**Crystals of space group P-43m compared by elastic constants C11**

We use the unnamed code to calculate, with r2SCAN, the elastic constants C11 of 11 crystals of space group P-43m. The table collects the results. The formula gives the mean atomic mass directly, independent of the calculations.

| crystal | C11 (GPa) | mean atomic mass (u) |
|---|---|---|
| B4PN3 | 598 | 14.53 |
| Al4PN3 | 244 | 22.62 |
| Ga4PN3 | 230 | 43.99 |
| In4PN3 | 150 | 66.53 |
| Sn5C3 | 134 | 78.70 |
| Ge7Sn | 113 | 78.39 |
| SiGe4Sn3 | 99 | 84.34 |
| Si3Sn5 | 92 | 84.73 |
| In4As3P | 87 | 89.38 |
| GaIn3Sb4 | 64 | 112.65 |
| Na3CuI4 | 19 | 80.01 |

The mean atomic mass and the elastic constant C11 mostly move in opposite directions in this table. The tendency fails for Si3Sn5 against Na3CuI4: the mean atomic mass of Si3Sn5 is higher (84.73 u versus 80.01 u), and still its elastic constant C11 is higher (92 GPa versus 19 GPa).